# Point defects in crystals that contain hafnium: computed substitution energy, maximum gap near the Fermi level and distance to the site's neighbours

The table lists substitution energy, maximum gap near the Fermi level and distance to the site's neighbours for 13 point defects in crystals that contain hafnium, calculated at the r2SCAN level with VASP 6.6.1.

```
crystal    crystal structure                             defect  substitution energy (eV)  max. gap near the Fermi level (eV)  mean distance to neighbours (Å)
HfTiS4                    Pc         Cl-doped, cell of 24 atoms                      −0.6                                 0.5                            2.591
HfS2                       –  Cl-doped, sheet, cell of 36 atoms                       0.0                                 1.7                            2.695
HfSiC2                   R3m         Al-doped, cell of 28 atoms                       0.7                                 1.6                            2.108
HfSn3S8                 R-3m         Sb-doped, cell of 24 atoms                       0.9                                 0.2                            2.620
HfGe5N8                  I-4         Sb-doped, cell of 28 atoms                       2.4                                 0.6                            2.133
Hf2Si3C5                P3m1          Y-doped, cell of 40 atoms                       2.5                                 1.2                            2.252
Hf3Se5S                    –  As-doped, sheet, cell of 36 atoms                       2.7                                 0.9                            2.626
HfVO4                 Pmn2_1         Sb-doped, cell of 24 atoms                       2.8                                 0.4                            1.996
ZrHfGe2O8               P422         Nb-doped, cell of 48 atoms                       3.2                                 2.5                            2.178
Hf2SiGeO8                I-4         La-doped, cell of 24 atoms                       3.7                                 4.7                            2.422
ZrHf3O8                I-42m          V-doped, cell of 24 atoms                       4.2                                 1.8                            1.843
HfGeO4                I4_1/a          N-doped, cell of 24 atoms                       4.8                                 2.6                            1.821
Zr2HfTiO8                I-4         Sb-doped, cell of 48 atoms                       7.0                                 2.6                            2.015
```

A larger maximum gap near the Fermi level generally goes with a higher substitution energy across these crystals. Compare Cl-doped HfS2 with Sb-doped HfVO4: the maximum gap near the Fermi level is 1.7 eV against 0.4 eV, while the substitution energy is 0.0 eV against 2.8 eV, so the substitution energy of Cl-doped HfS2 is lower despite its larger maximum gap near the Fermi level. The substitution energies span −0.6 eV (Cl-doped HfTiS4) to 7.0 eV (Sb-doped Zr2HfTiO8).